Calculations with GPAW 26.7.0 at the RPBE level have now been completed for 7 crystals of space group R3m, and the table gives their minimum direct gaps. As input, the calculations used structures previously relaxed with rev-vdW-DF2. As for the mean atomic mass, it is given by the formula rather than computed.

| crystal | mean atomic mass (u) | minimum direct gap (eV) |
|---|---|---|
| Mg2PCl | 28.8 | 0.536 |
| SnPbSeC | 104.2 | 0.650 |
| MoTe2 | 117.0 | 1.090 |
| WTe2 | 146.3 | 1.123 |
| WO2 | 71.9 | 1.525 |
| WSe2 | 113.9 | 1.615 |
| WS2 | 82.7 | 1.880 |

As far as this table goes, knowing the minimum direct gap says little about the mean atomic mass. Ranked by minimum direct gap, WS2 stands at the top with 1.880 eV and Mg2PCl at the bottom with 0.536 eV.